# A computational survey of effective electron mass and band gap in crystals that contain tellurium

The following table summarizes calculated effective electron mass and band gap for 6 crystals that contain tellurium. The calculations employed PBEsol as implemented in SIESTA. Prior to these calculations, all structures had been relaxed using HSE06. Unlike the other columns, the mean atomic mass is determined by the formula alone and not by the calculations. Band gaps calculated with PBEsol are usually smaller than the measured values. These results do not show that every crystal considered can be synthesised. Several of the structures are hypothetical.

```
crystal     structure  electron mass (mₑ)  mean atomic mass (u)  band gap (eV)
VAg3Te4         P-43m               2.440                   111           0.33
GaCuTe2         I-42d               0.040                    97           0.34
ZnAg2SiTe4        I-4               0.080                   102           0.72
Li3VTe4         P-43m               1.833                    73           0.87
CdAg2SiTe4      I-42m               0.051                   108           0.30
MgAg2SiTe4        I-4               0.113                    97           0.97
```

- The largest band gap in the table, 0.97 eV, belongs to MgAg2SiTe4, and the smallest, 0.30 eV, to CdAg2SiTe4.
- With some exceptions, the crystals with a higher mean atomic mass show a smaller band gap.
- One departure from the trend concerns VAg3Te4 and CdAg2SiTe4: the mean atomic mass of VAg3Te4 is higher (111 u versus 108 u), yet its band gap (0.33 eV) is larger than that of CdAg2SiTe4 (0.30 eV).